I computed the volume per atom and formation energy of 13 crystals that contain copper at the PBE level with VASP, and the table below summarizes the values. The mean atomic mass in the table is not a result of the calculations but follows directly from the chemical formula.

| crystal | structure | volume per atom (Å³) | mean atomic mass (u) | formation energy (eV/atom) |
|---|---|---|---|---|
| ScGaCu2O4 | P2/m | 12.30 | 38 | -1.82 |
| BaSrCu2O4 | Amm2 | 16.08 | 52 | -1.67 |
| Ba2Tl2CuO6 | I4/mmm | 16.49 | 77 | -1.43 |
| CeYCu4Si2Ge2 | P4mm | 16.75 | 68 | -0.54 |
| Pr2Al2NiCu | Pm | 20.47 | 76 | -0.43 |
| CuPtSn2 | P-3m1 | 20.19 | 124 | -0.32 |
| LuZn2Ni4Cu5 | P4/mbm | 13.18 | 72 | -0.18 |
| CoCuSn2 | Pnnm | 18.05 | 90 | -0.03 |
| InCuAg5Sn | Pmm2 | 18.45 | 105 | 0.00 |
| Cd4CuAuSn4 | C2 | 24.39 | 118 | 0.00 |
| NiCu | R-3m | 11.33 | 61 | 0.01 |
| LiIn2Cu3 | P6_3/mmc | 18.88 | 71 | 0.07 |
| Cu3Ru | Pmmm | 12.60 | 73 | 0.21 |

Crystals with a larger volume per atom tend to have a higher mean atomic mass as well, although the trend is not without exceptions. The tendency does not hold for LiIn2Cu3 and Ba2Tl2CuO6. The volume per atom of LiIn2Cu3 is larger (18.88 Å³, against 16.49 Å³ for Ba2Tl2CuO6). Its mean atomic mass is lower (71 u, against 77 u). The volume per atom ranges from 11.33 Å³ for NiCu to 24.39 Å³ for Cd4CuAuSn4. Averaged over the 4 crystals that contain tin, the volume per atom is 20.27 Å³. For the remaining crystals, the mean is 15.34 Å³. Pr2Al2NiCu and CuPtSn2 have nearly the same volume per atom (20.47 Å³ and 20.19 Å³), but clearly different mean atomic masses (76 u and 124 u).